### The minimum direct gaps of crystals of four elements

For 12 crystals of four elements, the minimum direct gaps were calculated with PBE0 using VASP, and the results are collected in the following table. The crystal structures had been relaxed beforehand with PBEsol. Unlike the other columns, the mean atomic mass is not calculated but follows directly from the formula.

| crystal | mean atomic mass (u) | minimum direct gap (eV) |
|---|---|---|
| RbLi2BiI6 (Fm-3m) | 106.97 | 3.961 |
| Na3Ag3I2O2 (P-4m2) | 67.84 | 3.544 |
| Ba2SrSn3O9 (Cmmm) | 57.49 | 3.607 |
| Ba2ZrTiO6 (P4mm) | 50.97 | 4.770 |
| HfZn2GeO6 (R3) | 47.79 | 5.545 |
| Al3Ga2In2P7 (I-4m2) | 47.63 | 2.965 |
| YAlInN3 (P2_1) | 45.45 | 4.059 |
| NaTi2BiO6 (P4mm) | 42.37 | 4.810 |
| SiGeSn2O8 (Cmm2) | 38.84 | 4.092 |
| Sc4ZnCdO8 (F-43m) | 34.69 | 5.534 |
| YSc2AlO6 (P-6m2) | 30.18 | 5.888 |
| ScAlSi2O7 (C2) | 21.83 | 7.483 |

On the whole, a higher mean atomic mass goes with a smaller minimum direct gap in this table. HfZn2GeO6 and SiGeSn2O8 run against this tendency: the mean atomic mass of HfZn2GeO6 is higher (47.79 u against 38.84 u), yet its minimum direct gap is larger (5.545 eV against 4.092 eV). Further, the minimum direct gap of RbLi2BiI6 (3.961 eV) is larger than that of Al3Ga2In2P7 (2.965 eV), even though RbLi2BiI6 has the higher mean atomic mass of the two, with 106.97 u against 47.63 u. ScAlSi2O7 has the largest minimum direct gap in the table, 7.483 eV, and Al3Ga2In2P7 the smallest minimum direct gap, 2.965 eV.